We report here the density of states near the Fermi level and work function of 16 films with (10-10) faces. Each value comes from a PBE calculation run in VASP. Before these calculations, all structures were relaxed with PBEsol.

| crystal | crystal structure | film | DOS within 0.2 eV of the Fermi level (states/eV per atom) | work function (eV) |
|---|---|---|---|---|
| Fe3Se2S(10-10) | – | 10 Å, S at the surface | 1.13 | 5.1 |
| CoNiSi4(10-10) | R-3m | 6.5 Å | 0.51 | 4.8 |
| Zr3AsN2(10-10) | – | 8 Å, As at the surface | 0.47 | 4.8 |
| Ru(10-10) | hcp | 18.6 Å | 1.05 | 4.8 |
| MoC(10-10) | NiAs type | 7.5 Å | 0.40 | 4.5 |
| CrTe(10-10) | NiAs type | 10.5 Å | 0.57 | 4.5 |
| FeGe(10-10) | – | 7 Å, Ge at the surface | 0.82 | 4.5 |
| CdNiGeSn(10-10) | – | 7 Å, Ge at the surface | 0.49 | 4.2 |
| AuSn(10-10) | NiAs type | 15.0 Å | 0.43 | 4.2 |
| CdNiSn2(10-10) | – | 7 Å, Sn at the surface | 0.58 | 4.1 |
| Ti3CN2(10-10) | P-3m1 | 10.4 Å | 0.39 | 3.8 |
| Zr2AlC(10-10) | P6_3/mmc | 14.2 Å | 0.52 | 3.7 |
| Ti2O(10-10) | CdI2 type | 12.8 Å | 1.03 | 3.6 |
| HfWN2(10-10) | P-3m1 | 10.1 Å | 0.33 | 3.1 |
| Li5Mg(10-10) | P-62m | 13.7 Å | 0.55 | 3.0 |
| Sr(10-10) | hcp | 7.2 Å | 1.41 | 2.5 |

- At the upper end of the density of states near the Fermi level column stands Sr(10-10) with 1.41 states/eV per atom. At the lower end stands HfWN2(10-10) with 0.33 states/eV per atom.
- No clear connection between the work function and the density of states near the Fermi level can be seen in these data.
- Averaged over the 3 crystals that contain nitrogen, the density of states near the Fermi level is 0.40 states/eV per atom. For the remaining crystals the average is 0.73 states/eV per atom.